Progress table: bulk modulus, elastic constant C33 and elastic constant C13 of crystals of two elements

This report covers 13 crystals of two elements. For each of them I calculated the bulk modulus, elastic constant C33 and elastic constant C13 with r2SCAN in the unnamed plane-wave code, and the table gives the values.

| crystal | bulk modulus (GPa) | C33 (GPa) | C13 (GPa) |
|---|---|---|---|
| NbO2 (rutile) | 259 | 361.8 | 185.5 |
| WN (NiAs type) | 387 | 499.2 | 313.8 |
| Ni2Ir7 (P-31m) | 341 | 640.4 | 182.3 |
| CdTe (P3_221) | 45 | 74.9 | 36.4 |
| AuPt (P4/mmm) | 208 | 240.0 | 180.6 |
| Lu2O3 (P-4m2) | 128 | 239.8 | 58.0 |
| MgTe (R3m) | 37 | 62.3 | 25.0 |
| SiSn7 (P3m1) | 46 | 97.2 | 21.6 |
| WN (WC type) | 401 | 730.7 | 282.9 |
| PtPb (NiAs type) | 108 | 231.3 | 75.0 |
| Si3Sn (P3m1) | 77 | 184.4 | 29.1 |
| Sn3N4 (P31c) | 126 | 200.1 | 89.2 |
| V7Co (I4/mmm) | 207 | 323.4 | 147.2 |

Among these results, MgTe has the lowest elastic constant C33 (62.3 GPa) and WN (WC type) the highest elastic constant C33 (730.7 GPa). I see a general tendency for a higher elastic constant C33 to go with a higher bulk modulus. The trend does not hold for Ni2Ir7 and WN (NiAs type). Although the elastic constant C33 of Ni2Ir7 is higher (640.4 GPa compared with 499.2 GPa), its bulk modulus of 341 GPa is lower than the 387 GPa of WN (NiAs type).